### Calculated formation energy and band gap of crystals of space group C2/m that contain sulfur

For 6 crystals of space group C2/m that contain sulfur, the formation energy and band gap have been calculated with r2SCAN+rVV10, using the unnamed code. The results are collected in the table below.

```
crystal    formation energy (eV/atom)  band gap (eV)
TiPtS4                        -0.9783           0.44
NbPtSe2S2                     -0.6433           0.00
Zn6Se5S                       -0.5707           0.00
HfPtS4                        -1.1063           0.77
Zn6SeS5                       -0.7088           0.00
ZrPtS4                        -1.0905           0.76
```

The series TiPtS4 0.44 eV, ZrPtS4 0.76 eV, HfPtS4 0.77 eV differs only in one element, taken from successive rows of the same group. Its band gap rises throughout. Where the formation energy is higher, the band gap is usually smaller. A distinction can be drawn between the 3 crystals that contain selenium, with a mean band gap of 0.00 eV, and the rest, with 0.66 eV.